Density of states near the Fermi level, degree of spin polarisation near the Fermi level and maximum atomic spin moment of crystals of four elements

The table lists the density of states near the Fermi level, degree of spin polarisation near the Fermi level and maximum atomic spin moment of 9 crystals of four elements, calculated with PW91 in VASP 6.6.1. All crystal structures had previously been relaxed using PBEsol. The mean atomic mass is given by the composition and needs no calculation.

| crystal | structure | DOS within 0.2 eV of the Fermi level (states/eV per atom) | degree of spin polarisation (%) | max. spin moment of an atom (μB) | mean atomic mass (u) |
|---|---|---|---|---|---|
| BaSrRu2O6 | Imm2 | 0.530 | 7 | 1.131 | 52.31 |
| K2MnCuF6 | Fm-3m | 0.174 | 100 | 4.062 | 31.07 |
| HfCoNiSi2 | I-4m2 | 0.740 | 2 | 0.084 | 70.46 |
| CaCoAgAs2 | I-4m2 | 0.747 | 47 | 0.756 | 71.34 |
| KMnCu3S4 | P-43m | 0.612 | 100 | 2.566 | 45.88 |
| Ba2RuPbO6 | P4/mmm | 0.231 | 49 | 1.791 | 67.89 |
| VAlAsN | P3m1 | 0.553 | 47 | 1.817 | 41.71 |
| K4CrCuS4 | I222 | 0.502 | 100 | 2.731 | 40.02 |
| CaCoNiP2 | I-4m2 | 0.733 | 25 | 0.429 | 43.93 |

The degree of spin polarisation near the Fermi level and the maximum atomic spin moment tend to rise together across the table. CaCoAgAs2 has a higher degree of spin polarisation near the Fermi level than BaSrRu2O6, 47 % against 7 %. Its maximum atomic spin moment is nevertheless smaller, 0.756 μB against 1.131 μB. Crystals that contain copper, 3 in number, have a mean degree of spin polarisation near the Fermi level of 100 %, while the rest average 30 %.